# Crystals of the NiAs type compared by lattice parameter a, density and formation energy

For 7 crystals of the NiAs type, the table gives the lattice parameter a, density and formation energy that PBE+D3 calculations in CP2K yield. The formula alone fixes the mean atomic mass, so this column does not depend on the calculations.

| crystal | a (Å) | density (g/cm³) | mean atomic mass (u) | formation energy (eV/atom) |
|---|---|---|---|---|
| LuS | 3.6336 | 8.9 | 103.52 | -1.9363 |
| LaAs | 4.2849 | 5.9 | 106.92 | -1.3829 |
| GaN | 2.9989 | 7.0 | 41.87 | 0.0165 |
| CuBi | 4.4083 | 10.5 | 136.26 | 0.1438 |
| NaSb | 4.8473 | 4.2 | 72.38 | 0.1620 |
| SiC | 2.8581 | 4.0 | 20.05 | 0.4895 |
| BP | 3.0436 | 3.4 | 20.89 | 0.7064 |

The lattice parameter a and the mean atomic mass tend to rise together: a larger lattice parameter a usually comes with a higher mean atomic mass. The tendency does not hold for NaSb and LaAs. Although NaSb has a larger lattice parameter a (4.8473 Å against 4.2849 Å), its mean atomic mass is lower than that of LaAs (72.38 u against 106.92 u).